**Calculated ionisation energy and minimum direct gap for films with (001) faces**

Below are ionisation energy and minimum direct gap for 14 films with (001) faces. They come from calculations with LDA, carried out in VASP. The crystal structures had been relaxed with PBEsol before these calculations.

| crystal | crystal structure | film | ionisation energy (eV) | minimum direct gap (eV) |
|---|---|---|---|---|
| NaAsF6(001) | Fm-3m | 4.0 Å | 9.755 | 5.3 |
| ZrSiO4(001) | I4_1/a | 5.2 Å | 7.715 | 4.1 |
| CdPbF4(001) | – | 8 Å, Cd at the surface | 7.591 | 3.9 |
| TaAlO4(001) | – | 10 Å, O at the surface | 7.125 | 2.9 |
| TiO2(001) | – | 14 Å, O at the surface | 6.945 | 2.7 |
| Hf2SeO3(001) | – | 10 Å, Se at the surface | 6.783 | 2.3 |
| Si3GeO8(001) | Immm | 9.1 Å | 7.793 | 2.2 |
| Na4SnS4(001) | P-42_1c | 3.5 Å | 5.835 | 2.2 |
| LiGaO2(001) | I4_1/amd | 8.5 Å | 5.907 | 2.0 |
| ZrSeO(001) | P2_13 | 11.6 Å | 4.742 | 1.5 |
| MgTa2O6(001) | P4_2/mnm | 4.6 Å | 7.704 | 1.5 |
| InS(001) | Pnnm | 7.9 Å | 5.746 | 1.3 |
| Si(001) | diamond | 16.3 Å, H-capped | 4.984 | 0.8 |
| CaMgSi(001) | Pnma | 4.1 Å | 2.848 | 0.5 |

Of all entries, NaAsF6(001) shows the highest ionisation energy (9.755 eV) and CaMgSi(001) the lowest (2.848 eV). There is a tendency for minimum direct gap and ionisation energy to go up together, with some exceptions. Hf2SeO3(001) and MgTa2O6(001) go against this tendency. Hf2SeO3(001) has the larger minimum direct gap (2.3 eV against 1.5 eV), yet its ionisation energy is lower (6.783 eV against 7.704 eV). The same kind of departure appears for TaAlO4(001) and Si3GeO8(001). Here TaAlO4(001) reaches a larger minimum direct gap, 2.9 eV as opposed to 2.2 eV, and still its ionisation energy is lower, at 7.125 eV compared with 7.793 eV for Si3GeO8(001).